## Calculated bulk modulus and density for crystals that contain manganese

Each row of the table is one of 12 crystals that contain manganese. The columns hold bulk modulus and density. These were obtained from calculations with MACE-MPA-0 in MACE.

\begin{tabular}{lrr}
\hline
crystal & bulk modulus (GPa) & density (g/cm³) \\
\hline
Mn3Ga2Co6Sn (P-3m1) & 167 & 8.68 \\
Na2Mn2BiAs (P4mm) & 25 & 5.22 \\
Zr2Mn3Fe3N2 (P-4m2) & 147 & 7.70 \\
Mn8CN (Fm-3m) & 145 & 7.27 \\
Mn3AlCo4 (Im-3m) & 185 & 7.53 \\
Mn2TeS (P-6m2) & 33 & 5.56 \\
Mn6TeSe5 (R32) & 52 & 5.70 \\
TaMn2B6 (P6/mmm) & 240 & 8.15 \\
MnCoNi6 (C2/m) & 189 & 8.63 \\
MnFe3Co2 (Cmmm) & 164 & 8.19 \\
MnRh (CsCl type) & 192 & 9.26 \\
LiMn2InTe4 (I-42m) & 30 & 4.65 \\
\hline
\end{tabular}

For TaMn2B6, the bulk modulus is 240 GPa. No other crystal in the table reaches this value. At the other end, Na2Mn2BiAs has the lowest bulk modulus, 25 GPa. Crystals with a higher density mostly have a higher bulk modulus as well.

Compare Mn3Ga2Co6Sn with TaMn2B6. The density is 8.68 g/cm³ for Mn3Ga2Co6Sn and 8.15 g/cm³ for TaMn2B6, so it is higher for Mn3Ga2Co6Sn. The bulk modulus is 167 GPa for Mn3Ga2Co6Sn and 240 GPa for TaMn2B6, which is lower for Mn3Ga2Co6Sn. The comparison of MnFe3Co2 with Mn3AlCo4 gives another exception. MnFe3Co2 reaches the higher density of the two, with 8.19 g/cm³ for MnFe3Co2 and 7.53 g/cm³ for Mn3AlCo4. For bulk modulus, the value of MnFe3Co2 is lower, with 164 GPa for MnFe3Co2 and 185 GPa for Mn3AlCo4. Of the crystals in the table, 3 contain tellurium. Their mean bulk modulus is 38 GPa. For the rest the mean is 162 GPa.